The table below lists the change in volume per atom, density of states near the Fermi level and distance to the site's neighbours of 8 point defects in crystals that contain nickel, all calculated with PBEsol in VASP 6.6.1.

```
crystal     crystal structure                      defect  change in volume (%)  DOS within 0.4 eV of the Fermi level (states/eV per atom)  mean distance to neighbours (Å)
CoNi3Si8                Pm-3m                    6.25% As                  1.76                                                      0.241                            2.376
Al3NiPt                  P3m1  Ir-doped, cell of 30 atoms                 -0.15                                                      0.251                            2.606
Al4Co2NiIr               Pmmm                      25% Cu                  1.55                                                      0.452                            2.485
Al4CoNiRu2               Cmmm                    12.5% Ir                  0.09                                                      0.458                            2.708
AlNiCu                   P3m1                      25% Ge                  0.35                                                      0.574                            2.588
MnNiP                   P-62m                    16.7% Se                  2.50                                                      0.689                            2.351
Al2CoNi3                 P4mm  Zn-doped, cell of 24 atoms                  0.32                                                      0.984                            2.464
ZrNi2             cubic Laves                      25% Ti                 -2.60                                                      1.094                            2.835
```

On the whole, a larger distance to the site's neighbours goes along with a smaller change in volume per atom in this set. The trend breaks for Al4Co2NiIr with 25% Cu relative to Zn-doped Al2CoNi3, where a larger distance to the site's neighbours (2.485 Å rather than 2.464 Å) comes with a change in volume per atom that is larger, namely 1.55 % rather than 0.32 %. Of all the entries, ZrNi2 with 25% Ti shows the largest distance to the site's neighbours (2.835 Å) and MnNiP with 16.7% Se the smallest (2.351 Å).